For this part of the work we calculated the shear modulus, mean nearest-neighbour distance, formation energy and elastic constant C44 of 12 crystals that contain potassium, using PBE as implemented in SIESTA 5.4.2, and the results are collected in the table below.

```
crystal          structure  shear modulus (GPa)  mean nearest-neighbour distance (Å)  formation energy (eV/atom)  C44 (GPa)
K2LiAlF6             Fm-3m                   28                               2.0742                       -3.33      40.26
KTaO3     cubic perovskite                  124                               2.1771                       -2.73     100.58
KTlBr2               P-3m1                    7                               3.3240                       -1.58      11.22
K4SnTe4              P-43m                    5                               3.1111                       -0.82       3.97
RbKH2                 R-3m                    9                               2.9222                       -0.31      10.00
K2AlF5              P4/mmm                   18                               2.0837                       -3.35      15.60
K5ICl4              P4/mmm                    6                               3.2434                       -1.94       2.90
KYF4                  R-3m                   28                               2.3222                       -3.86      25.72
KLiS              P6_3/mmc                   20                               2.7385                       -1.27      18.72
KTlCl2               P-3m1                    8                               3.1797                       -1.72      11.77
KLi2AuO2              I4mm                   22                               2.1243                       -1.32      16.48
KTlI2                P-3m1                    5                               3.5425                       -1.39       9.81
```

In most cases, the crystals whose elastic constant C44 is higher are also those whose shear modulus is higher. This tendency does not hold everywhere. KTlI2 has a higher elastic constant C44 than K5ICl4 (9.81 GPa against 2.90 GPa), yet its shear modulus of 5 GPa is lower than the 6 GPa of K5ICl4.